We computed the formation energy and mean nearest-neighbour distance of 11 crystals that contain oxygen with SevenNet-0 in SevenNet. The values are listed below.

```json
[
  {"crystal": "LaYAl2O6 (R32)", "formation energy (eV/atom)": -3.3202, "mean nearest-neighbour distance (Å)": 2.004},
  {"crystal": "TiNbO4 (R-3m)", "formation energy (eV/atom)": -2.6151, "mean nearest-neighbour distance (Å)": 2.125},
  {"crystal": "Si2GeSnO8 (C2/m)", "formation energy (eV/atom)": -2.0747, "mean nearest-neighbour distance (Å)": 1.841},
  {"crystal": "ZnBeO2 (P3m1)", "formation energy (eV/atom)": -1.9664, "mean nearest-neighbour distance (Å)": 1.760},
  {"crystal": "Sc2NbPb4BiO12 (Pmm2)", "formation energy (eV/atom)": -1.9430, "mean nearest-neighbour distance (Å)": 2.105},
  {"crystal": "HfZn2PbO6 (R3)", "formation energy (eV/atom)": -1.8464, "mean nearest-neighbour distance (Å)": 2.044},
  {"crystal": "MgSnO2 (Pmmn)", "formation energy (eV/atom)": -1.7063, "mean nearest-neighbour distance (Å)": 2.128},
  {"crystal": "ScPb2BiO6 (Imm2)", "formation energy (eV/atom)": -1.6441, "mean nearest-neighbour distance (Å)": 2.142},
  {"crystal": "CdSO4 (Cmcm)", "formation energy (eV/atom)": -1.3923, "mean nearest-neighbour distance (Å)": 1.626},
  {"crystal": "Al3InC2O2 (P3m1)", "formation energy (eV/atom)": -0.9196, "mean nearest-neighbour distance (Å)": 1.952},
  {"crystal": "NaIO4 (I4_1/a)", "formation energy (eV/atom)": -0.7071, "mean nearest-neighbour distance (Å)": 1.936}
]
```

The formation energy ranges from -3.3202 eV/atom for LaYAl2O6 to -0.7071 eV/atom for NaIO4. For these crystals, the mean nearest-neighbour distance and the formation energy appear to vary independently of each other.